## A table of band gap and volume per atom for crystals that contain caesium

We report the band gap and volume per atom of 15 crystals that contain caesium, calculated at the PBEsol level with VASP.

```
crystal       structure  band gap (eV)  volume per atom (Å³)
CsNa2          P6_3/mmc           0.00                 53.93
CsTlH2             R-3m           0.00                 21.47
CsRb3Se6             Cm           0.68                 33.15
Cs2AgBiI5Br        I4mm           0.68                 41.25
Cs3ErBr6          Fm-3m           0.00                 44.70
CsAl2AgO4         P-6m2           0.00                 13.00
CsRbOs4O12        I-4m2           0.00                 14.52
Cs2SnI5Cl          I4mm           0.15                 41.73
CsInI4             Cmmm           1.07                 49.83
Cs2In2Br3Cl3       Fmm2           0.78                 34.52
CsKSiF6           F-43m           7.15                 17.35
Cs5NaSe3          P-62m           1.19                 44.11
Cs2CdHgBr6        Fm-3m           0.00                 33.59
Cs4NiPtH4        P4/mmm           0.35                 24.38
CsRbPdIBr5         Imm2           0.16                 32.85
```

The volume per atom does not follow the band gap in any obvious way here. The volume per atom is largest for CsNa2 (53.93 Å³) and smallest for CsAl2AgO4 (13.00 Å³). Calculations with PBEsol typically underestimate band gaps compared with measurement.